# Crystals of four elements: minimum direct gap and mean nearest-neighbour distance

The table lists the minimum direct gap and mean nearest-neighbour distance of 12 crystals of four elements, calculated with SCAN in VASP. The mean atomic mass needs no calculation, since it follows from each formula.

```
crystal      structure  mean atomic mass (u)  minimum direct gap (eV)  mean nearest-neighbour distance (Å)
Sr2ZrPbO6        Fm-3m                  57.0                      3.0                                2.246
AlGaIn2As4       P-4m2                  78.3                      0.6                                2.511
CaZrAl2O6          R32                  28.1                      4.2                                1.930
ZnHgSeS           Pmm2                  94.3                      0.4                                2.432
SrZrSeO2        P4/mmm                  58.0                      2.7                                2.387
NaCdCuTe2        P-4m2                  90.8                      0.6                                2.828
CsSnI2Br        P4/mmm                 117.1                      0.4                                3.260
Ca2TaBiO6         C2/m                  56.6                      2.8                                2.089
Mg2BiSb3O12       Cmm2                  45.3                      1.0                                1.995
BaCaZr2O6         Amm2                  45.6                      4.2                                2.159
AlGaIn2P4        P-4m2                  56.3                      1.7                                2.420
Si3GeSnC3           C2                  39.0                      0.7                                1.987
```

Mg2BiSb3O12 and BaCaZr2O6 nearly match in mean atomic mass (45.3 u and 45.6 u), whereas their minimum direct gaps stand clearly apart at 1.0 eV and 4.2 eV. A higher mean atomic mass tends to come with a smaller minimum direct gap. Sr2ZrPbO6 and Si3GeSnC3 go against this. Sr2ZrPbO6 has the higher mean atomic mass (57.0 u against 39.0 u), yet its minimum direct gap, 3.0 eV, is larger than that of Si3GeSnC3, 0.7 eV.